The values in the following table are outward shift of the neighbours and maximum shift of a host atom for 9 point defects in crystals that contain tellurium, all computed with PET-OMat-S+D3(BJ) in UPET.

| crystal | crystal structure | defect | mean outward shift of neighbours (Å) | max. shift of a host atom (Å) |
|---|---|---|---|---|
| ZnTe | P6_3mc | Zn-on-Te antisite (site 1 of 2), cell of 32 atoms | -0.06 | 0.08 |
| MgZnCd2Te4 | I-4 | Mg-on-Zn antisite, cell of 32 atoms | 0.10 | 0.11 |
| BiSbTe3 | – | Te-on-Bi antisite, sheet, cell of 35 atoms | -0.09 | 0.14 |
| W4TeSe7 | P3m1 | Te-on-Se antisite (site 2 of 7), cell of 36 atoms | 0.08 | 0.09 |
| Ga6TeSe5 | Cm | Te-on-Se antisite (site 5 of 5), cell of 36 atoms | 0.07 | 0.09 |
| MgZn2Te3 | Imm2 | Te vacancy (next to 2 Mg and 2 Zn), cell of 29 atoms | -0.36 | 0.94 |
| Sb2Te2Se | P1 | Se-on-Sb antisite (site 1 of 4), cell of 30 atoms | 0.06 | 0.31 |
| WMoTeSe3 | P3m1 | Se-on-Te antisite, cell of 24 atoms | -0.03 | 0.03 |
| GaIn5Te2Se4 | P3m1 | Se-on-Te antisite (site 2 of 2), cell of 36 atoms | -0.09 | 0.09 |

The outward shift of the neighbours is largest for the Mg-on-Zn antisite in MgZnCd2Te4, with 0.10 Å, and smallest for the Te vacancy in MgZn2Te3, with -0.36 Å. Sorting by maximum shift of a host atom does not bring the outward shifts of the neighbours into any recognisable order.